## Data on minimum direct gaps for crystals that contain oxygen

Using VASP 6.6.1 with rSCAN, we calculated the minimum direct gaps of 14 crystals that contain oxygen, and the results are collected in the table. All crystal structures had been relaxed with r2SCAN before these calculations. Mean atomic mass is not a calculated result but follows from the chemical formula. Some of these crystals exist only on paper. Calculations of this kind cannot show whether all of them can be made.

```
crystal     structure  minimum direct gap (eV)  mean atomic mass (u)
MgHf2O5          Cmcm                      5.5                    58
ZrHf2SiO8          Pm                      3.2                    50
SnO2           rutile                      1.8                    50
Sr2HfTiO6        Pmm2                      3.1                    50
Sr2ScTaO6      P4/mmm                      1.9                    50
Ba3ZrTi2O9       P4mm                      2.4                    50
ZrTiSn2O6       Fm-3m                      2.1                    47
LaLuAl2O6         R32                      5.4                    46
CaCdO2         P4/mmm                      1.8                    46
Mg2GaIn3O8       R-3m                      2.6                    42
Mg2ZnCdO4        P3m1                      1.4                    36
ZnAl4CdO8       F-43m                      3.9                    30
Mg5Zn2O7         Immm                      3.5                    26
K2CO3          P2_1/c                      4.5                    23
```

At 5.5 eV, the minimum direct gap of MgHf2O5 is the largest listed. Mg2ZnCdO4 sits at the other end with 1.4 eV. Comparing minimum direct gap with mean atomic mass across the entries reveals no clear pattern.